## Table of maximum gap near the Fermi level and maximum atomic spin moment for point defects in crystals that contain oxygen

The table lists the maximum gap near the Fermi level and maximum atomic spin moment of 6 point defects in crystals that contain oxygen, all calculated with PW91 in SIESTA. Structural relaxation preceded these calculations and was done with PBE.

\begin{tabular}{lrrrr}
\hline
crystal & crystal structure & defect & max. gap near the Fermi level (eV) & max. spin moment of an atom (μB) \\
\hline
LaPO4 & I4\_1/amd & Cl-doped, cell of 36 atoms & 2.072 & 0.50 \\
BPO4 & I-4 & B interstitial, cell of 31 atoms & 2.633 & 0.39 \\
LuBi2ClO4 & P4/mmm & 12.5\% Ti & 1.440 & 0.78 \\
TiCoO3 & R-3 & Hf-doped, cell of 40 atoms & 0.377 & 2.59 \\
MgZnW2O8 & P2 & Ta-doped, cell of 24 atoms & 2.972 & 0.14 \\
Be2Al3GaO8 & Pm & Al vacancy (site 1 of 3), cell of 41 atoms & 2.964 & 1.02 \\
\hline
\end{tabular}

On the whole, the maximum atomic spin moment is smaller where the maximum gap near the Fermi level is larger. A departure from this is found for the Al vacancy in Be2Al3GaO8 and Cl-doped LaPO4. Although the maximum gap near the Fermi level of the Al vacancy in Be2Al3GaO8 is larger (2.964 eV versus 2.072 eV), its maximum atomic spin moment is larger (1.02 μB versus 0.50 μB). The maximum atomic spin moment ranges from 0.14 μB for Ta-doped MgZnW2O8 to 2.59 μB for Hf-doped TiCoO3.